# The net spin moments per atom of crystals that contain antimony from calculation

We start with 11 crystals that contain antimony. Their net spin moments per atom were calculated with AM05 in SIESTA 5.4.2, and the table shows the results. The structures themselves come from an earlier relaxation with PBE, not from the method used for the properties. The mean atomic mass in the table is not a calculated result. It follows directly from the chemical formula.

```
crystal    structure  net moment per atom (μB)  mean atomic mass (u)
CrSb        P6_3/mmc                       1.5                    87
CrSb     zinc blende                       1.5                    87
CrSb       NiAs type                       1.4                    87
NaMnSb        P4/nmm                       1.3                    67
FePtSb         P-62m                       0.9                   124
CoSbO3          P4mm                       0.8                    46
CrSbPO        P4/nmm                       0.5                    55
MnCuSb         I-4m2                       0.0                    80
MnPtSb         I-4m2                       0.0                   124
MnNiSb         I-4m2                       0.0                    78
MnAuSb         I-4m2                       0.0                   125
```

Taking the mean net spin moment per atom of the 5 crystals that contain manganese gives 0.3 μB, and the same mean for all the others gives 1.1 μB. In this table the net spin moment per atom and the mean atomic mass show no clear relation to each other.